Calculations with PET-OMAD-S, performed in UPET, provide the elastic constant C13 and density of the 10 crystals of space group P-3m1 tabulated below.

```
crystal,C13 (GPa),density (g/cm³)
Ta3SiGe2,143,11.48
TaMoN2,213,12.39
Nb2BiSbS4,34,6.45
NbPbC2,18,8.06
Cd5PbSe6,47,7.39
CaHg2Sb2,27,8.10
NbBiTe2,20,8.71
YNbBe2Ge2,60,6.29
Al2CuPd,94,5.91
ScInN2,97,6.58
```

The density and the elastic constant C13 do not appear to be related in any systematic way for these crystals.